# The density of states near the Fermi level and maximum atomic spin moment of films that contain nickel

The table below lists the density of states near the Fermi level and maximum atomic spin moment of 7 films that contain nickel, all calculated with vdW-DF2 in SIESTA. The crystal structures were relaxed beforehand with a different method, PBEsol.

```
crystal	crystal structure	film	DOS within 0.2 eV of the Fermi level (states/eV per atom)	max. spin moment of an atom (μB)
Ni3Cu2(0001)	–	10 Å, Cu at the surface	1.214	0.6
Co4Ni(100)	C2/m	10.6 Å	1.108	1.8
CoNiPd(11-20)	P3m1	3.9 Å	1.371	2.0
Fe2CoNi(110)	Pmmm	6.1 Å	1.071	2.8
Fe3Ni2(0001)	R-3m	8.1 Å	1.162	3.1
MnNi(110)	CsCl type	8.1 Å	0.560	3.8
MnFe2NiPt2(110)	P4/mmm	3.8 Å	0.829	4.1
```

The maximum atomic spin moment ranges from 0.6 μB for Ni3Cu2(0001) to 4.1 μB for MnFe2NiPt2(110). A larger maximum atomic spin moment usually goes together with a lower density of states near the Fermi level in this table.

The comparison of CoNiPd(11-20) with Ni3Cu2(0001) runs against this pattern. Although CoNiPd(11-20) has a larger maximum atomic spin moment (2.0 μB versus 0.6 μB), its density of states near the Fermi level of 1.371 states/eV per atom is higher than that of Ni3Cu2(0001) (1.214 states/eV per atom). The mean maximum atomic spin moment is 3.3 μB among the 3 crystals that contain iron and 2.0 μB among those that do not.